## Density, density of states near the Fermi level, formation energy and mean nearest-neighbour distance of crystals that contain selenium

The density, density of states near the Fermi level, formation energy and mean nearest-neighbour distance of 10 crystals that contain selenium are listed in the table below. All values were calculated at the LDA level with SIESTA.

```
crystal      structure  density (g/cm³)  DOS within 0.2 eV of the Fermi level (states/eV per atom)  formation energy (eV/atom)  mean nearest-neighbour distance (Å)
ZnHg2TeSe2        Immm            9.348                                                        0.4                       −0.22                               2.7548
NaGaTeSe           R3m            4.642                                                        0.8                       −0.18                               2.7329
Li2Ga2TeSe3       P3m1            4.801                                                        0.6                       −0.57                               2.5111
Ti2NbSe6          C2/m            6.051                                                        0.5                       −1.11                               2.5364
HfTiTe2Se2        P2/m            7.273                                                        0.3                       −1.03                               2.6382
TaMoTe2Se2       P-6m2            8.535                                                        0.8                       −0.41                               2.6610
VSnSeS3           P3m1            4.904                                                        0.5                       −0.72                               2.4899
ZnCd2TeSe2        Immm            7.253                                                        0.2                       −0.34                               2.7378
RuMoTe2Se2        P2/m            7.949                                                        0.5                       −0.20                               2.5477
CuPbSe2         P4/mmm            7.985                                                        0.6                       −0.02                               2.7713
```

Of all entries, CuPbSe2 shows the largest mean nearest-neighbour distance (2.7713 Å) and VSnSeS3 the smallest (2.4899 Å). A higher formation energy is generally accompanied by a larger mean nearest-neighbour distance, although the trend is not strict. An exception is found for NaGaTeSe and ZnHg2TeSe2. The formation energy of NaGaTeSe is higher (−0.18 eV/atom against −0.22 eV/atom), yet its mean nearest-neighbour distance is smaller (2.7329 Å against 2.7548 Å). An additional counterexample is provided by Li2Ga2TeSe3 relative to HfTiTe2Se2. The higher formation energy is found for Li2Ga2TeSe3 (−0.57 eV/atom, as opposed to −1.03 eV/atom), while the mean nearest-neighbour distance of Li2Ga2TeSe3, at 2.5111 Å, is smaller than that of HfTiTe2Se2 at 2.6382 Å.